## Formation energy, minimum direct gap, effective hole mass and minimum optical phonon frequency across crystals of space group Pmm2

The table below lists the formation energy, minimum direct gap, effective hole mass and minimum optical phonon frequency of 6 crystals of space group Pmm2, calculated with LDA in the unnamed code.

```json
[
  {"crystal": "AlGa3SbAs3", "formation energy (eV/atom)": -0.27, "minimum direct gap (eV)": 0.4, "hole mass (mₑ)": 0.08, "min. optical phonon at Γ (cm⁻¹)": 54.82},
  {"crystal": "AlGa3SbP3", "formation energy (eV/atom)": -0.31, "minimum direct gap (eV)": 0.7, "hole mass (mₑ)": 0.20, "min. optical phonon at Γ (cm⁻¹)": 59.92},
  {"crystal": "Cs2ZnPbBr6", "formation energy (eV/atom)": -1.50, "minimum direct gap (eV)": 1.9, "hole mass (mₑ)": 0.24, "min. optical phonon at Γ (cm⁻¹)": -117.49},
  {"crystal": "Cs2MgPbBr6", "formation energy (eV/atom)": -1.70, "minimum direct gap (eV)": 2.0, "hole mass (mₑ)": 0.26, "min. optical phonon at Γ (cm⁻¹)": -47.34},
  {"crystal": "SrTiSeO2", "formation energy (eV/atom)": -2.59, "minimum direct gap (eV)": 1.1, "hole mass (mₑ)": 0.31, "min. optical phonon at Γ (cm⁻¹)": -127.40},
  {"crystal": "SrTiSnPbO6", "formation energy (eV/atom)": -2.59, "minimum direct gap (eV)": 2.8, "hole mass (mₑ)": 0.62, "min. optical phonon at Γ (cm⁻¹)": -70.09}
]
```

Crystals with a higher formation energy mostly have a smaller effective hole mass. Splitting the table helps here: 3 crystals contain lead, with a mean effective hole mass of 0.37 mₑ, against 0.20 mₑ for the others. Of all the crystals listed, SrTiSnPbO6 comes out with the largest effective hole mass (0.62 mₑ), while AlGa3SbAs3 has the smallest (0.08 mₑ). In this table, a negative frequency stands for an imaginary one. An imaginary frequency means the structure is not stable in this form. Calculations of this kind do not show whether all of these crystals can actually be made, and some of them exist only on paper.